For each of 8 crystals of space group Pm that contain nitrogen, the table gives the formation energy, mean nearest-neighbour distance and band gap as calculated with optB88-vdW in CP2K.

| crystal | formation energy (eV/atom) | mean nearest-neighbour distance (Å) | band gap (eV) |
|---|---|---|---|
| Si5GeN8 | −1.0514 | 1.7485 | 4.11 |
| HfSiGe3SnN8 | −0.4402 | 1.8528 | 1.40 |
| SiGe3SnPbN8 | 0.0466 | 1.8716 | 0.70 |
| Hf5GeN8 | −1.6008 | 2.0022 | 1.28 |
| Ba2C2S2IN2Cl | −1.2146 | 2.0425 | 4.04 |
| Hf2Ti2BrN4Cl3 | −1.9759 | 2.2049 | 1.19 |
| HfTiBrN2Cl | −1.9486 | 2.2189 | 1.20 |
| Hf2Ti2Br3N4Cl | −1.9214 | 2.2327 | 1.22 |

A larger mean nearest-neighbour distance mostly goes with a lower formation energy in these crystals. The trend does not hold for SiGe3SnPbN8 relative to Si5GeN8: mean nearest-neighbour distance 1.8716 Å against 1.7485 Å, formation energy 0.0466 eV/atom against −1.0514 eV/atom. The crystal with the larger mean nearest-neighbour distance thus has the higher formation energy. The tendency also fails for Hf2Ti2Br3N4Cl relative to Hf2Ti2BrN4Cl3. With a larger mean nearest-neighbour distance (2.2327 Å against 2.2049 Å), Hf2Ti2Br3N4Cl has a formation energy of −1.9214 eV/atom, which is higher than the −1.9759 eV/atom of Hf2Ti2BrN4Cl3.